Using VASP at the r2SCAN level, we obtain the volume per atom, density of states near the Fermi level and density for 14 crystals that contain indium. The table below summarizes them. The calculations do not produce the mean atomic mass. We obtain it from the formula.

| crystal | structure | volume per atom (Å³) | DOS within 0.2 eV of the Fermi level (states/eV per atom) | mean atomic mass (u) | density (g/cm³) |
|---|---|---|---|---|---|
| In5Sb4P | R3m | 33.25 | 0.0 | 109.21 | 5.45 |
| CsInCl3 | cubic perovskite | 31.64 | 0.2 | 70.82 | 3.72 |
| AlInBiAs | P3m1 | 30.01 | 0.1 | 106.43 | 5.89 |
| In4Sb3N | P-43m | 29.23 | 0.4 | 104.82 | 5.95 |
| In3Bi | Fm-3m | 28.66 | 0.5 | 138.36 | 8.02 |
| ScInSn | half-Heusler | 27.16 | 1.0 | 92.83 | 5.67 |
| CaIn2 | cubic Laves | 26.98 | 0.5 | 89.91 | 5.53 |
| In2BSb2P | I-4m2 | 25.95 | 0.0 | 85.82 | 5.49 |
| Sr2InPd2 | C2/c | 25.78 | 0.4 | 100.58 | 6.48 |
| In2PTe | R-3m | 24.91 | 0.2 | 97.05 | 6.47 |
| GaInSbN | Pmc2_1 | 21.27 | 0.1 | 80.08 | 6.25 |
| InAg2Au | P3m1 | 18.78 | 0.2 | 131.88 | 11.66 |
| ZrHfInC | P-6m2 | 17.97 | 0.2 | 99.14 | 9.16 |
| La2InRuO6 | I4/m | 13.23 | 0.4 | 58.97 | 7.40 |

A higher density tends to go with a smaller volume per atom in this table. In4Sb3N and In2BSb2P depart from the trend. With a density of 5.95 g/cm³, In4Sb3N exceeds In2BSb2P (5.49 g/cm³), yet the volume per atom of In4Sb3N, 29.23 Å³, is larger than that of In2BSb2P, 25.95 Å³.

The higher density of In4Sb3N compared with In2BSb2P comes from the mass of its atoms. With a mean atomic mass of 104.82 u against 85.82 u, In4Sb3N exceeds In2BSb2P in density despite its larger volume per atom. The volume per atom spans a range from 13.23 Å³ for La2InRuO6 to 33.25 Å³ for In5Sb4P.